Here we give the bulk modulus and linear thermal expansion coefficient at 300 K of 16 crystals that contain yttrium. The values come from PET-OMAD-S calculations in UPET 0.3.1.

```
crystal,bulk modulus (GPa),linear thermal expansion at 300 K (×10⁻⁶/K)
YB2C2 (P4/mbm),184.60,6.8
YTaO4 (P2/c),148.15,8.1
YScTa2O8 (P2),124.22,3.2
Y4CuIr3 (Im-3m),117.68,10.3
YSc3S4 (Pm-3m),104.28,12.2
Y4P3S (Pm-3m),97.18,7.8
LaY3S4 (Pm-3m),93.03,12.0
Y4SbP3 (Pm-3m),89.74,8.4
YTaS4 (P2/c),77.50,8.8
Y4AsP3 (Pm-3m),75.11,13.4
Y2ZnCu (Heusler),66.85,13.3
Y2TlAg (Heusler),64.20,16.3
Y2BiAs (P4/mmm),64.16,14.8
YAl (CsCl type),60.57,13.6
Na2LiY3S6 (C2/m),47.04,14.6
NaLi2Y3S6 (C2/m),45.27,29.2
```

NaLi2Y3S6 has the largest linear thermal expansion coefficient at 300 K in the table, 29.2 ×10⁻⁶/K. YScTa2O8 has the smallest, 3.2 ×10⁻⁶/K. As a rule, the linear thermal expansion coefficient at 300 K is smaller where the bulk modulus is higher. The rule does not always hold.

Compare YSc3S4 and Y4SbP3: bulk modulus 104.28 GPa and 89.74 GPa, linear thermal expansion coefficient at 300 K 12.2 ×10⁻⁶/K and 8.4 ×10⁻⁶/K. Here the crystal with the higher bulk modulus has the larger linear thermal expansion coefficient at 300 K, against the trend. The same happens with Y4CuIr3 and Y4P3S. Here Y4CuIr3 has the higher bulk modulus (117.68 GPa, while Y4P3S has 97.18 GPa). Still, Y4CuIr3 has the larger linear thermal expansion coefficient at 300 K: 10.3 ×10⁻⁶/K against 7.8 ×10⁻⁶/K. The linear thermal expansion coefficient at 300 K averages 6.7 ×10⁻⁶/K over the 3 crystals that contain tantalum. Over the other crystals it averages 13.3 ×10⁻⁶/K.